## Crystals of space group P-6m2 compared by Poisson's ratio and Young's modulus

This table gathers the Poisson's ratio and Young's modulus of 14 crystals of space group P-6m2, all computed at the PET-OMat-S level with UPET.

| crystal | Poisson's ratio | Young's modulus (GPa) |
|---|---|---|
| RbTl6Au4 | 0.412 | 17.82 |
| NiCu6Pt | 0.357 | 137.54 |
| MgTiIn2N4 | 0.348 | 125.00 |
| Co6NiPt | 0.249 | 232.30 |
| Ta2NbC3 | 0.378 | 169.53 |
| Ni2BiAs | 0.380 | 76.95 |
| BaLu2Zr | 0.385 | 23.32 |
| Sc5GaN6 | 0.305 | 183.46 |
| Ca3SeS2 | 0.249 | 79.60 |
| ScZnSi | 0.252 | 112.23 |
| RbCd6Au4 | 0.381 | 36.48 |
| Co3Ag | 0.336 | 148.62 |
| Fe3Ge2 | 0.297 | 161.52 |
| TaCrN2 | 0.233 | 425.29 |

Of all the entries, TaCrN2 shows the highest Young's modulus and RbTl6Au4 the lowest: 425.29 GPa against 17.82 GPa. A higher Young's modulus usually goes along with a lower Poisson's ratio, although the pattern is not strict. The trend fails for Ta2NbC3 against Ca3SeS2: Ta2NbC3 leads in Young's modulus (169.53 GPa against 79.60 GPa), but its Poisson's ratio is higher (0.378 against 0.249). The comparison of Co3Ag with ScZnSi yields a further exception. Here Co3Ag shows the higher Young's modulus, 148.62 GPa against 112.23 GPa for ScZnSi, and still its Poisson's ratio is higher, namely 0.336 rather than 0.252. A mean Young's modulus of 244.58 GPa is found for the 3 entries that contain nitrogen, compared with 108.72 GPa for the rest.